The net spin moments per atom shown for these 6 crystals that contain arsenic are calculated values, obtained with PBE in FLEUR. These calculations start from structures that had already been relaxed with LDA. One column stands apart: the mean atomic mass follows from the composition, not from the calculations.

```
crystal           mean atomic mass (u)  net moment per atom (μB)
Cr2As (P4/nmm)                      60                     0.000
Mn2As (P4/nmm)                      62                     0.000
Fe2As (P4/nmm)                      62                     0.000
TbAs (rock salt)                   117                     2.995
DyAs (rock salt)                   119                     2.467
ErAs (rock salt)                   121                     1.373
```

Crystals with a higher mean atomic mass tend to have a larger net spin moment per atom as well. The rule does not hold for every pair. ErAs has a higher mean atomic mass than TbAs (121 u against 117 u), yet a smaller net spin moment per atom (1.373 μB against 2.995 μB).